The following table collects Debye temperature and volume per atom for 8 crystals of four elements. These are calculated values, obtained with r2SCAN+D4 using the unnamed code. We should keep in mind that the mean atomic mass is taken from the formula. It is not a calculated result.

| crystal | structure | elastic Debye temperature (K) | mean atomic mass (u) | volume per atom (Å³) |
|---|---|---|---|---|
| Al2GaInO6 | R3 | 685.2 | 33.45 | 9.7 |
| MgZn3Cd2O6 | P31m | 333.2 | 45.10 | 13.1 |
| Al2GaInS6 | R3 | 431.5 | 43.09 | 18.4 |
| Na2In3AgS6 | C2/m | 321.4 | 57.56 | 20.3 |
| MgZnCd2S4 | Pm | 266.2 | 55.34 | 22.9 |
| Mg3Zn2CdSe6 | P31m | 241.9 | 65.83 | 25.2 |
| AlIn3BiAs3 | Amm2 | 227.8 | 100.65 | 29.0 |
| GaIn3BiAs3 | Amm2 | 218.1 | 105.99 | 29.1 |

The Debye temperature of Al2GaInO6, 685.2 K, is the highest in the table, while that of GaIn3BiAs3, 218.1 K, is the lowest. If we compare the mean atomic mass with the Debye temperature, we see a general tendency for a higher mean atomic mass to come with a lower Debye temperature. The tendency is not without exceptions. Compare Na2In3AgS6 with MgZnCd2S4: the mean atomic mass of Na2In3AgS6, 57.56 u, is higher than the 55.34 u of MgZnCd2S4, and yet the Debye temperature of Na2In3AgS6, 321.4 K, is higher than that of MgZnCd2S4, 266.2 K. Among the crystals, 3 contain aluminium. Their mean Debye temperature is 448.2 K, against 276.2 K for the other crystals.